### Crystals of four elements: volume per atom and density of states near the Fermi level

The table below lists the volume per atom and density of states near the Fermi level of 10 crystals of four elements. All values were calculated with PBE using VASP 6.6.1.

```
crystal             volume per atom (Å³)  DOS within 0.2 eV of the Fermi level (states/eV per atom)
TiAl2Co2W (Imm2)                    13.3                                                      1.263
TaFePb2Se6 (Fm-3m)                  25.3                                                      0.718
GaMo4P2C (P-3m1)                    14.2                                                      0.670
La2CoNiTe6 (R-3)                    26.4                                                      0.607
Y2PTe2O (P-3m1)                     21.6                                                      0.574
Zr4ZnGeC2 (P-6m2)                   16.9                                                      0.565
CoNiSi2Bi2 (R3m)                    19.0                                                      0.531
CoPd3Si3Ge (Pm)                     14.5                                                      0.299
MgHgB4C4 (P2/m)                     12.6                                                      0.295
Sr2TaSnO6 (Fm-3m)                   14.7                                                      0.199
```

The density of states near the Fermi level of TiAl2Co2W, 1.263 states/eV per atom, is the highest in the table, while that of Sr2TaSnO6, 0.199 states/eV per atom, is the lowest. For these crystals the density of states near the Fermi level does not follow the volume per atom in any clear way.